Calculated values of mean nearest-neighbour distance, minimum direct gap, ionisation energy and surface energy are reported here for 19 films that contain gallium. They were obtained with the unnamed plane-wave code at the r2SCAN+D3(BJ)-ATM level.

```
crystal,crystal structure,film,mean nearest-neighbour distance (Å),minimum direct gap (eV),ionisation energy (eV),surface energy (J/m²)
Ga2SbAs(11-20),P3m1,6.3 Å,2.48,1.20,5.238,0.6
AlGa2As3(100),Imm2,4.0 Å,2.38,2.19,5.601,0.7
AlGaInP3(11-20),P3m1,4.0 Å,2.32,2.51,5.915,0.8
Ga2InAs3(100),Imm2,4.1 Å,2.43,2.00,5.386,0.6
Ga2BSbAs2(11-20),P3m1,9.7 Å,2.27,1.07,4.988,0.9
GaInF6(11-20),R-3,12.9 Å,1.89,4.13,10.088,0.9
AlGa4InN6(010),Cm,4.9 Å,1.87,1.60,5.899,2.1
Ga2SbP(11-20),R3m,6.2 Å,2.42,0.50,5.117,0.7
Ga2O3(010),Pbcn,5.0 Å,1.87,1.81,6.774,1.8
GaInSb2(100),Pmn2_1,8.9 Å,2.69,1.09,4.766,0.6
AlGaCu2O4(11-20),P-3m1,5.9 Å,1.82,1.32,4.792,1.4
NbGaO4(001),P2/c,9.9 Å,1.88,3.06,7.226,1.6
GaIn4P5(11-20),R3m,8.2 Å,2.47,1.75,5.481,0.8
AlGa3As2P2(010),Cm,9.8 Å,2.36,1.57,5.456,1.0
AlGaIn4As6(010),Cm,18.9 Å,2.51,0.94,5.069,0.7
Al2GaInN4(100),I-4,6.8 Å,1.86,0.69,5.059,3.1
SrAlGaSe4(100),P4/nbm,7.7 Å,2.51,2.96,6.400,0.3
GaCuO2(10-10),P6_3/mmc,7.9 Å,1.87,1.58,4.968,1.1
GaCuS2(100),Pmn2_1,7.5 Å,2.22,1.58,5.476,0.5
```

The minimum direct gap ranges from 0.50 eV for Ga2SbP(11-20) to 4.13 eV for GaInF6(11-20). Crystals with a larger minimum direct gap generally also have a higher ionisation energy, although the trend is not without exceptions. A comparison of AlGaCu2O4(11-20) and Ga2SbP(11-20) runs against this tendency. AlGaCu2O4(11-20) has the larger minimum direct gap of the two (1.32 eV against 0.50 eV), while its ionisation energy (4.792 eV) is lower than that of Ga2SbP(11-20) (5.117 eV). The mean minimum direct gap is 0.97 eV for the 4 crystals that contain antimony and 1.98 eV for those that do not.